### Calculated maximum gap near the Fermi level and maximum atomic spin moment of point defects in crystals that contain oxygen

We calculated the maximum gap near the Fermi level and maximum atomic spin moment of 8 point defects in crystals that contain oxygen with PBE0. The calculations used VASP 6.6.1. The table gives the results. We used structures relaxed with PBE.

\begin{tabular}{lrrrr}
\hline
crystal & crystal structure & defect & max. gap near the Fermi level (eV) & max. spin moment of an atom (μB) \\
\hline
Sr2CaO3 & P-3m1 & 8.33\% N, −2.4\% biaxial strain in the (0001) plane & 2.85 & 0.6 \\
LiTaO3 & R3c & 25\% Hf & 4.81 & 0.3 \\
MgO & rock salt & As-doped, cell of 54 atoms & 3.13 & 0.4 \\
Ba3SrNb2O9 & P-3m1 & Mo-doped, cell of 30 atoms & 2.01 & 0.8 \\
Cu2O & Pn-3m & O interstitial, cell of 25 atoms & 0.28 & 0.4 \\
KIO3 & P1 & 12.5\% Si & 3.73 & 0.2 \\
ZnCdO2 & P3m1 & Mn-doped, cell of 36 atoms & 1.22 & 4.5 \\
YTaO4 & P2/c & Hf-doped, cell of 24 atoms & 4.87 & 0.3 \\
\hline
\end{tabular}

The maximum gap near the Fermi level ranges from 0.28 eV for the O interstitial in Cu2O to 4.87 eV for Hf-doped YTaO4. The maximum atomic spin moment largely runs against the maximum gap near the Fermi level. Crystals with a larger maximum gap near the Fermi level mostly show a smaller maximum atomic spin moment. An exception is Mo-doped Ba3SrNb2O9. Its maximum gap near the Fermi level of 2.01 eV is larger than the 0.28 eV of the O interstitial in Cu2O. Its maximum atomic spin moment of 0.8 μB is larger than the 0.4 μB of the O interstitial in Cu2O.